For 6 single layers, the work function and in-plane Young's modulus were calculated with r2SCAN in GPAW 26.7.0. The results are listed in the table below.

| crystal | work function (eV) | in-plane Young's modulus (N/m) |
|---|---|---|
| MoSe2 | 4.7 | 109.6 |
| MoTeS | 4.5 | 96.1 |
| WMoTe4 | 4.7 | 87.0 |
| TaMoTe4 | 5.1 | 67.9 |
| NbTe2 | 5.2 | 64.0 |
| SnTeS | 5.3 | 34.1 |

SnTeS has the largest work function in the table (5.3 eV). The smallest work function is found for MoTeS (4.5 eV). As a rule, a higher in-plane Young's modulus goes with a smaller work function, though not in every case. MoSe2 and MoTeS run against this tendency. Although the in-plane Young's modulus of MoSe2 is higher, 109.6 N/m as against 96.1 N/m, its work function (4.7 eV) is larger than that of MoTeS (4.5 eV).